Lattice parameter a and density of states near the Fermi level for a set of crystals of the Cu3Au type

Listed here are 8 crystals of the Cu3Au type together with their lattice parameter a and density of states near the Fermi level. The calculations used SCAN as implemented in VASP.

<table>
<tr><th>crystal</th><th>a (Å)</th><th>DOS within 0.2 eV of the Fermi level (states/eV per atom)</th></tr>
<tr><td>NiMo3</td><td>3.842</td><td>0.8</td></tr>
<tr><td>HgBi3</td><td>4.905</td><td>0.7</td></tr>
<tr><td>InPt3</td><td>3.973</td><td>0.7</td></tr>
<tr><td>FeCo3</td><td>3.525</td><td>0.6</td></tr>
<tr><td>ZrAl3</td><td>4.077</td><td>0.4</td></tr>
<tr><td>Au3As</td><td>4.117</td><td>0.3</td></tr>
<tr><td>Ag3As</td><td>4.097</td><td>0.3</td></tr>
<tr><td>Cu3As</td><td>3.677</td><td>0.3</td></tr>
</table>

The density of states near the Fermi level and the lattice parameter a of these crystals vary independently, as far as the table shows.